## Formation energy and density of states near the Fermi level for a set of crystals of space group Pmmm that contain iridium

The table below lists the calculated formation energy and density of states near the Fermi level of 9 crystals of space group Pmmm that contain iridium, obtained with PBE in SIESTA. The mean atomic mass is not a calculated result: it follows directly from the formula.

| crystal | formation energy (eV/atom) | DOS within 0.2 eV of the Fermi level (states/eV per atom) | mean atomic mass (u) |
|---|---|---|---|
| Al4NiCu2Ir | -0.511 | 0.34 | 60.7 |
| TaCoNiIr | -0.420 | 0.64 | 122.7 |
| NiIrW2 | -0.112 | 0.70 | 154.6 |
| CoNiIrW | -0.089 | 0.75 | 123.4 |
| TiCoNiIr | -0.492 | 0.87 | 89.4 |
| CoNiIrMo | -0.069 | 1.11 | 101.4 |
| CoIr3 | 0.018 | 1.11 | 158.9 |
| RhIr | -0.012 | 1.17 | 147.6 |
| NiPtIrRu | 0.094 | 1.72 | 136.8 |

Density of states near the Fermi level and formation energy tend to move together here, a higher density of states near the Fermi level mostly coming with a higher formation energy. Compare TiCoNiIr with NiIrW2. With 0.87 states/eV per atom against 0.70 states/eV per atom, TiCoNiIr has the higher density of states near the Fermi level, and still its formation energy is lower: -0.492 eV/atom against -0.112 eV/atom. At the top of the range stands NiPtIrRu, with a density of states near the Fermi level of 1.72 states/eV per atom. At the bottom stands Al4NiCu2Ir, with 0.34 states/eV per atom.